This table reports calculated band gap, minimum optical phonon frequency and maximum zone-centre phonon frequency without LO shift for 6 crystals of three elements. The calculations used PBEsol in CP2K.

\begin{tabular}{lrrrr}
\hline
crystal & structure & band gap (eV) & min. optical phonon at Γ (cm⁻¹) & max. phonon at Γ, no LO shift (cm⁻¹) \\
\hline
BaIBr & half-Heusler & 3.9 & 80.55 & 94.22 \\
K3IBr2 & P-6m2 & 3.3 & 43.86 & 155.91 \\
NbCoSb & half-Heusler & 0.0 & 196.94 & 229.72 \\
Cd2SeS & P3m1 & 0.6 & 36.65 & 263.20 \\
GaAlSb2 & R3m & 0.2 & 58.03 & 310.74 \\
FeNiSi4 & P4/mmm & 0.0 & 168.24 & 399.42 \\
\hline
\end{tabular}

In most cases, the band gap is smaller where the maximum zone-centre phonon frequency without LO shift is higher. GaAlSb2 and NbCoSb run counter to this trend. The maximum zone-centre phonon frequency without LO shift is 310.74 cm⁻¹ for GaAlSb2 and 229.72 cm⁻¹ for NbCoSb, whereas the band gap is 0.2 eV and 0.0 eV, so that the band gap of GaAlSb2 is larger despite its higher maximum zone-centre phonon frequency without LO shift.

Measured band gaps are usually larger than those obtained with PBEsol.